The table lists 9 molybdenum-doped crystals that contain silicon with their substitution energy, distance to the site's neighbours and change in volume per atom, calculated with PET-OMAD-S in UPET 0.3.1.

| crystal | crystal structure | defect | substitution energy (eV) | mean distance to neighbours (Å) | change in volume (%) |
|---|---|---|---|---|---|
| W4Si5Ge3 | Cm | Mo-doped, cell of 36 atoms | -0.598 | 2.66 | -0.072 |
| WSi2 | I4/mmm | Mo-doped, cell of 27 atoms | -0.476 | 2.61 | -0.087 |
| HfTiSi4 | F222 | Mo-doped, cell of 36 atoms | -0.128 | 2.67 | -1.644 |
| Hf2V2SiGe | P4mm | Mo-doped, cell of 24 atoms | 0.166 | 2.60 | 0.595 |
| Ta2Si | I4/mcm | Mo-doped, cell of 24 atoms | 0.350 | 2.99 | -0.624 |
| TiTaSi4 | F222 | Mo-doped, cell of 36 atoms | 0.502 | 2.83 | -0.355 |
| TiCoNiSi3 | R3m | Mo-doped, −1% biaxial strain in the (0001) plane, cell of 24 atoms | 0.801 | 2.58 | -0.041 |
| ScNbSi4 | I4/mmm | Mo-doped, cell of 24 atoms | 0.988 | 2.63 | -0.927 |
| ZrFePdSi2 | I-4m2 | Mo-doped, cell of 25 atoms | 2.876 | 3.00 | -1.586 |

Among these crystals, Mo-doped TiCoNiSi3 has the smallest distance to the site's neighbours, 2.58 Å, while that of Mo-doped ZrFePdSi2 is largest, 3.00 Å. A larger change in volume per atom tends to go with a smaller distance to the site's neighbours in this table. Mo-doped Ta2Si and Mo-doped HfTiSi4 go against this tendency: Mo-doped Ta2Si has the larger change in volume per atom (-0.624 % against -1.644 %), yet its distance to the site's neighbours, 2.99 Å, is larger than that of Mo-doped HfTiSi4, 2.67 Å.